## Calculated bulk modulus, formation energy, mean nearest-neighbour distance and shear modulus for crystals of three elements

The following table holds calculated values of the bulk modulus, formation energy, mean nearest-neighbour distance and shear modulus for 9 crystals of three elements. The calculations were done with MACE-MPA-0 in MACE.

```
crystal            bulk modulus (GPa)  formation energy (eV/atom)  mean nearest-neighbour distance (Å)  shear modulus (GPa)
HfWN (P3m1)                       221                       -0.73                                2.168                   57
Fe3Co2Ni (P4/mmm)                 191                       -0.01                                2.470                   80
YScB4 (Immm)                      183                       -0.68                                2.096                  150
Al2Ga2Pd7 (P-6m2)                 130                       -0.62                                2.578                   17
Al6GaP7 (R3m)                      93                       -0.60                                2.377                   44
Si5Ge5C2 (Pm)                      86                        0.31                                2.190                   38
AlIn2As3 (Cm)                      59                       -0.31                                2.555                   24
Na5In3O4 (Cmmm)                    38                       -1.02                                2.268                   28
Cd2TeSe (P3m1)                     36                       -0.55                                2.750                   13
```

The mean nearest-neighbour distance and the shear modulus broadly run in opposite directions: the crystals with a larger mean nearest-neighbour distance mostly have a lower shear modulus. This does not hold for Fe3Co2Ni and Si5Ge5C2. The mean nearest-neighbour distance of Fe3Co2Ni is larger (2.470 Å against 2.190 Å), but its shear modulus is higher, at 80 GPa against 38 GPa. The largest mean nearest-neighbour distance in the table is found for Cd2TeSe (2.750 Å), and the smallest for YScB4 (2.096 Å).